**Films with (100) faces: surface energy, work function, density of states near the Fermi level and mean nearest-neighbour distance**

The table lists surface energy, work function, density of states near the Fermi level and mean nearest-neighbour distance for 9 films with (100) faces, all computed with PBEsol in the unnamed plane-wave code.

\begin{tabular}{lrrrrrr}
\hline
crystal & crystal structure & film & surface energy (J/m²) & work function (eV) & DOS within 0.2 eV of the Fermi level (states/eV per atom) & mean nearest-neighbour distance (Å) \\
\hline
Al4CoNiRu2(100) & I4/mmm & 8.3 Å & 2.326 & 4.9 & 0.77 & 2.469 \\
Ni2PtRu3(100) & Pmma & 7.4 Å & 2.782 & 5.2 & 1.70 & 2.476 \\
Nb8Sn(100) & I4/mmm & 9.8 Å & 2.749 & 3.9 & 1.23 & 2.719 \\
ThOsSi3(100) & I4mm & 12.6 Å & 1.716 & 4.2 & 0.43 & 2.498 \\
Ta6Nb(100) & C2/m & 10.3 Å & 2.826 & 4.2 & 1.27 & 2.749 \\
Ca2CuCl2O2(100) & I4/mmm & 7.6 Å & 0.774 & 5.1 & 0.37 & 2.258 \\
Li2InSbSe4(100) & I-4m2 & 11.1 Å & 0.209 & 4.7 & 0.05 & 2.655 \\
Fe3Ni2Pt(100) & Pmma & 5.5 Å & 2.660 & 4.9 & 1.03 & 2.457 \\
RuB2(100) & Pmmn & 14.3 Å & 2.900 & 5.1 & 0.26 & 1.903 \\
\hline
\end{tabular}

Where the mean nearest-neighbour distance is larger, the work function is mostly smaller. One exception is Ni2PtRu3(100). Its mean nearest-neighbour distance is larger than that of Fe3Ni2Pt(100) (2.476 Å vs 2.457 Å), but its work function is larger (5.2 eV vs 4.9 eV). The largest mean nearest-neighbour distance belongs to Ta6Nb(100) (2.749 Å) and the smallest to RuB2(100) (1.903 Å).